**A computational survey of maximum gap near the Fermi level and substitution energy in point defects in crystals that contain carbon**

We report the maximum gap near the Fermi level and substitution energy of 6 point defects in crystals that contain carbon, calculated at the PBEsol level with the unnamed code.

| crystal | crystal structure | defect | max. gap near the Fermi level (eV) | substitution energy (eV) |
|---|---|---|---|---|
| Si3SnC4 | P3m1 | B-doped, −1.5% biaxial strain in the (0001) plane, cell of 32 atoms | 0.9 | 1.6 |
| ZrSiC2 | R3m | Ga-doped, cell of 28 atoms | 1.1 | 1.6 |
| TiSiC2 | R3m | Sb-doped, −1% biaxial strain in the (0001) plane, cell of 64 atoms | 1.2 | 2.6 |
| LaCO | C2/m | P-doped, cell of 24 atoms | 1.4 | 1.0 |
| SiC | R3m | O-doped, cell of 70 atoms | 1.7 | -0.2 |
| CsAgC2 | P4_2/mmc | As-doped, cell of 32 atoms | 1.7 | 1.5 |

On the whole, the data show an inverse tendency, with a smaller maximum gap near the Fermi level mostly found alongside a higher substitution energy. Sb-doped TiSiC2 and B-doped Si3SnC4 run counter to this tendency. The substitution energy of Sb-doped TiSiC2 (2.6 eV) exceeds that of B-doped Si3SnC4 (1.6 eV), whereas the maximum gap near the Fermi level of Sb-doped TiSiC2 (1.2 eV) is larger than that of B-doped Si3SnC4 (0.9 eV).